Crystals that contain fluorine, calculated band gap and effective electron mass

The table below gives the band gap and effective electron mass of 11 crystals that contain fluorine, which I calculated with PW91 in FLEUR MaX-R8.1. Structural relaxation was done separately, with PBEsol, before these runs. I did not calculate the mean atomic mass. It follows from the chemical formula.

| crystal | structure | mean atomic mass (u) | band gap (eV) | electron mass (mₑ) |
|---|---|---|---|---|
| NaLi2F3 | Immm | 15.64 | 7.654 | 0.722 |
| Na2LiF3 | Immm | 18.32 | 6.832 | 0.626 |
| AlF3 | ReO3 type | 20.99 | 7.739 | 0.556 |
| KMgF3 | cubic perovskite | 24.08 | 7.361 | 0.519 |
| YF3 | ReO3 type | 36.48 | 7.363 | 0.660 |
| AgHF2 | R-3m | 36.72 | 1.585 | 0.562 |
| BaSrCa2F8 | P2/m | 38.09 | 6.742 | 0.555 |
| BaSrF4 | R-3m | 50.16 | 6.904 | 0.499 |
| SrPbF4 | R-3m | 61.80 | 4.635 | 0.607 |
| BiF3 | ReO3 type | 66.49 | 3.098 | 0.445 |
| CsF | rock salt | 75.95 | 5.627 | 0.408 |

I see a general tendency for the band gap to decrease as the mean atomic mass increases. YF3 goes against this. Its mean atomic mass is higher than that of Na2LiF3 (36.48 u against 18.32 u), yet its band gap is larger (7.363 eV against 6.832 eV).

I expect the band gaps from PW91 to be smaller than measured ones, as is usual for this method.